A table of bulk moduli for crystals that contain zirconium

The table below gives the bulk moduli of 10 crystals that contain zirconium, which I calculated with PBEsol in the unnamed code. A note on the mass column. No calculation is needed for it. It comes from the chemical formula alone.

| crystal | structure | bulk modulus (GPa) | mean atomic mass (u) |
|---|---|---|---|
| ZrN | P6_3/mmc | 265 | 52.62 |
| ZrB2 | AlB2 type | 250 | 37.61 |
| ZrIr | P4/mmm | 208 | 141.72 |
| ZrMo2 | Fd-3m | 203 | 94.37 |
| Zr2AlN | P6_3/mmc | 151 | 55.86 |
| ZrS | Fm-3m | 148 | 61.64 |
| ZrH2 | I4/mmm | 138 | 31.08 |
| ZrAl3 | Pm-3m | 109 | 43.04 |
| ZrAl3 | I4/mmm | 108 | 43.04 |
| ZrTeSe | P4/nmm | 64 | 99.27 |

In this table, knowing the mean atomic mass of a crystal tells you little about its bulk modulus. The two are not clearly linked. The mean bulk modulus is 123 GPa for the 3 crystals that contain aluminium. It is 182 GPa for the others in the table. Start with the extremes. ZrN has the highest bulk modulus in the table, at 265 GPa. ZrTeSe has the lowest, at 64 GPa.